I calculated the effective hole mass, lattice parameter a, density and minimum direct gap of 7 crystals of space group P3m1 that contain nitrogen with PBE, using CP2K 2026.2, and put the results in the table below.

| crystal | hole mass (mₑ) | a (Å) | density (g/cm³) | minimum direct gap (eV) |
|---|---|---|---|---|
| Sc2GaInN4 | 0.628 | 3.4888 | 4.797 | 1.310 |
| ScAl2N3 | 1.820 | 3.2165 | 3.264 | 3.057 |
| ScGaInN3 | 0.675 | 3.2111 | 6.513 | 1.463 |
| GaInBN3 | 0.363 | 3.1547 | 5.822 | 0.676 |
| AlInBN3 | 0.558 | 3.1139 | 4.967 | 0.844 |
| ScBN2 | 1.149 | 3.0900 | 3.377 | 2.147 |
| AlBN2 | 0.807 | 2.8690 | 3.278 | 5.059 |

The minimum direct gap ranges from 0.676 eV for GaInBN3 up to 5.059 eV for AlBN2. Crystals with a larger effective hole mass mostly have a larger minimum direct gap as well, though not in every case. One case that doesn't fit is ScAl2N3 compared with AlBN2. The effective hole mass of ScAl2N3 is 1.820 mₑ and that of AlBN2 is 0.807 mₑ, but the minimum direct gap of ScAl2N3 (3.057 eV) is smaller than the 5.059 eV of AlBN2. Taking only the 4 crystals that contain indium, the average minimum direct gap is 1.073 eV. The remaining crystals average 3.421 eV.